Calculations with PBEsol in Quantum ESPRESSO 7.5 provided the Grüneisen parameter, volume per atom and transverse speed of sound of the 8 crystals of space group Pnnm listed here.

| crystal | Grüneisen parameter at 300 K | volume per atom (Å³) | transverse speed of sound (km/s) |
|---|---|---|---|
| FeP2 | 1.216 | 12.3 | 5.605 |
| RuP2 | 1.222 | 14.3 | 4.837 |
| OsP2 | 1.246 | 14.5 | 4.142 |
| OsS2 | 1.451 | 15.2 | 3.726 |
| RuAs2 | 1.381 | 16.6 | 3.702 |
| RuSe2 | 1.477 | 17.9 | 3.333 |
| FeTe2 | 1.612 | 20.6 | 3.113 |
| CaCl2 | 1.024 | 27.7 | 2.350 |

Of the crystals listed, CaCl2 has the largest volume per atom (27.7 Å³) and FeP2 the smallest (12.3 Å³). Ordered by volume per atom, the crystals fall in exactly the reverse sequence of their order by transverse speed of sound, with no exception. The 3 crystals that contain phosphorus have a mean volume per atom of 13.7 Å³. For the others, the mean is 19.6 Å³.